Crystals that contain lanthanum: maximum zone-centre phonon frequency without LO shift and volume per atom

Each row is one of 18 crystals that contain lanthanum. The maximum zone-centre phonon frequency without LO shift and volume per atom come from calculations with PET-OMat-S. The program was UPET.

| crystal | structure | max. phonon at Γ, no LO shift (cm⁻¹) | volume per atom (Å³) |
|---|---|---|---|
| La2MnAlO6 | R-3 | 680.34 | 11.77 |
| LaGa3Te4 | I422 | 171.00 | 28.30 |
| LaCoPtSi2 | I-4m2 | 351.01 | 17.32 |
| KLaPt2Sb2 | Pmm2 | 185.08 | 27.07 |
| LaInCu2 | Heusler | 144.76 | 20.26 |
| Ba2LaSbO6 | R-3 | 678.63 | 16.60 |
| LaTiO3 | cubic perovskite | 610.50 | 12.41 |
| La3Al2FeO9 | Cmmm | 732.77 | 11.19 |
| LaZnAuAs2 | P3m1 | 183.94 | 23.24 |
| LaYSc8Ga2N12 | C2/m | 714.53 | 12.30 |
| LaYRu6Si4 | Pmmm | 419.29 | 16.54 |
| La2TiNiO6 | P4/mmm | 703.29 | 12.19 |
| LaNbC2 | R-3m | 601.80 | 14.80 |
| LaYS3 | P3m1 | 278.83 | 25.21 |
| La2Nb2O9 | C2/m | 821.62 | 15.25 |
| La5Pb3C | P6_3/mcm | 421.17 | 31.31 |
| La2ScAlO6 | I4/m | 717.56 | 12.26 |
| LaCeAl2Si2 | Imm2 | 424.77 | 22.20 |

- On the whole, a crystal with a larger volume per atom has a lower maximum zone-centre phonon frequency without LO shift. This is a tendency, not a law.
- Compare La5Pb3C and LaInCu2. La5Pb3C has the larger volume per atom, 31.31 Å³ against 20.26 Å³. But its maximum zone-centre phonon frequency without LO shift, 421.17 cm⁻¹, is higher than the 144.76 cm⁻¹ of LaInCu2.
- La5Pb3C has the largest volume per atom in the table, at 31.31 Å³. La3Al2FeO9 has the smallest volume per atom, at 11.19 Å³.